## Crystals of the WC type: computed mean nearest-neighbour distance, lattice parameter c and formation energy

For 11 crystals of the WC type, the mean nearest-neighbour distance, lattice parameter c and formation energy were computed with PET-MAD-S 1.6 in UPET 0.3.1. The table shows them.

| crystal | mean nearest-neighbour distance (Å) | c (Å) | formation energy (eV/atom) |
|---|---|---|---|
| ZrHf | 3.1663 | 5.124 | -0.0047 |
| GaP | 2.5938 | 3.077 | 0.1394 |
| CuRu | 2.6109 | 4.337 | 0.2893 |
| TaP | 2.5292 | 3.318 | -1.0102 |
| InN | 2.3629 | 2.932 | 0.4143 |
| PbBi | 3.5392 | 5.840 | 0.1083 |
| AlIn | 3.0836 | 5.084 | 0.2249 |
| MoC | 2.1949 | 2.802 | -0.1952 |
| SiC | 2.0604 | 2.577 | 1.0708 |
| WC | 2.2086 | 2.854 | -0.2225 |
| AlCu | 2.5712 | 4.036 | -0.1302 |

In most cases, the crystal with the larger lattice parameter c also has the larger mean nearest-neighbour distance. Not every pair follows the tendency. TaP has a larger lattice parameter c than GaP (3.318 Å against 3.077 Å), yet its mean nearest-neighbour distance of 2.5292 Å is smaller than the 2.5938 Å of GaP.